# Computed mean nearest-neighbour distance and density for a set of crystals that contain lanthanum

This table collects the mean nearest-neighbour distance and density of 15 crystals that contain lanthanum. The values come from PBEsol calculations carried out in CP2K. The column of mean atomic mass derives from composition alone.

| crystal | mean nearest-neighbour distance (Å) | mean atomic mass (u) | density (g/cm³) |
|---|---|---|---|
| LaRhSn (P-62m) | 2.931 | 120.2 | 8.622 |
| LaRhGe3 (I4mm) | 2.592 | 91.9 | 7.593 |
| LaBr3 (P6_3/m) | 3.087 | 94.7 | 5.117 |
| LaCl3 (P6_3/m) | 2.936 | 61.3 | 3.912 |
| La2In8Co (P4/mmm) | 3.025 | 114.1 | 7.843 |
| La3Pt3Bi4 (I-43d) | 2.943 | 183.8 | 11.456 |
| LaAl4Co (Pmma) | 2.543 | 51.0 | 4.720 |
| La2In8Rh (P4/mmm) | 3.060 | 118.1 | 7.944 |
| La5ScO9 (R3) | 2.269 | 58.9 | 6.179 |
| LaScAl2O6 (R32) | 1.965 | 33.4 | 5.372 |
| LaRuBi2O6 (R3) | 2.142 | 75.4 | 8.237 |
| Ca3La3Cd2 (R-3m) | 3.534 | 95.2 | 4.882 |
| La2Pd3Pt3 (P-4m2) | 2.953 | 147.8 | 13.413 |
| LaLuBiAs (R3m) | 2.983 | 149.4 | 8.590 |
| LaFeO3 (R-3c) | 2.051 | 48.6 | 7.034 |

Crystals with a larger mean nearest-neighbour distance tend to have a higher mean atomic mass as well. The trend does not hold for Ca3La3Cd2 against La3Pt3Bi4. Although Ca3La3Cd2 has a larger mean nearest-neighbour distance, 3.534 Å compared with 2.943 Å, its mean atomic mass of 95.2 u is lower than the 183.8 u of La3Pt3Bi4. The mean nearest-neighbour distance hardly separates LaCl3 (2.936 Å) from La2Pd3Pt3 (2.953 Å). Their mean atomic masses, 61.3 u and 147.8 u, differ distinctly.